Computed net spin moment per atom and band gap on the k-point mesh in crystals of space group P1 that contain oxygen

For this exercise I calculated the net spin moment per atom and band gap on the k-point mesh of 15 crystals of space group P1 that contain oxygen with r2SCAN, running VASP, and collected the results in the table below. The crystal structures come from an earlier relaxation with PBE+U. Zero stands for any gap under 0.1 eV. I did not calculate the mean atomic mass. It comes directly from the chemical formula.

| crystal | net moment per atom (μB) | mean atomic mass (u) | gap on the k-point mesh (eV) |
|---|---|---|---|
| Co3Bi4O6F6 | 0.16 | 64 | 1.7 |
| V4Al6O15 | 0.00 | 24 | 0.7 |
| KMnSiO4 | 0.57 | 27 | 0.9 |
| Sr3Ti4V2O15 | 0.08 | 33 | 0.0 |
| La4TiV2O12 | 0.00 | 47 | 0.7 |
| RbCoAs3O9 | 0.21 | 37 | 1.1 |
| Li4Fe3O6 | 0.00 | 22 | 0.5 |
| FeNi2As2O9 | 0.00 | 33 | 0.7 |
| Sr5TaCo2O10 | 0.28 | 50 | 0.0 |
| Li3Co3AgO6 | 0.08 | 31 | 0.5 |
| NaTi2V6O13 | 0.41 | 29 | 0.3 |
| Ba3V2MoO9 | 0.27 | 50 | 0.0 |
| BaMn2B2O7 | 0.67 | 32 | 0.6 |
| Mn3Fe2O6 | 0.00 | 34 | 0.0 |
| Ba3Sr2V5O14 | 0.29 | 44 | 0.3 |

Sorting the table by net spin moment per atom does not bring the mean atomic mass values into any recognizable order.

Whether all of these crystals can be made is not something these calculations show. Some of them exist only on paper.